Formation energies of crystals that contain oxygen

We calculate the formation energies of 14 crystals that contain oxygen. We use RPA@r2SCAN and run the calculations in VASP 6.6.1. The table below shows the results. Before these calculations we relax all structures with r2SCAN+rVV10. The mean atomic mass is not a calculated result. It follows from the formula alone.

\begin{tabular}{lrrr}
\hline
crystal & structure & mean atomic mass (u) & formation energy (eV/atom) \\
\hline
CO2 & Pa-3 & 15 & -1.38 \\
CO2 & Cmce & 15 & -1.37 \\
NiO2 & I4\_1/amd & 30 & -0.45 \\
PtO2 & CdI2 type & 76 & -0.49 \\
In2Ge2O5 & P-3m1 & 51 & -1.13 \\
PbO & zinc blende & 112 & -0.92 \\
NiO2 & rutile & 30 & -0.57 \\
Sc2Ge2O5 & P-3m1 & 35 & -2.22 \\
CO2 & rutile & 15 & -1.37 \\
NiO2 & CdI2 type & 30 & -0.72 \\
PbO & wurtzite & 112 & -0.99 \\
CO2 & fluorite & 15 & 2.42 \\
NiO2 & fluorite & 30 & -0.24 \\
CO2 & Pbcn & 15 & -1.36 \\
\hline
\end{tabular}

The mean atomic mass neither rises nor falls in any clear way with the formation energy here.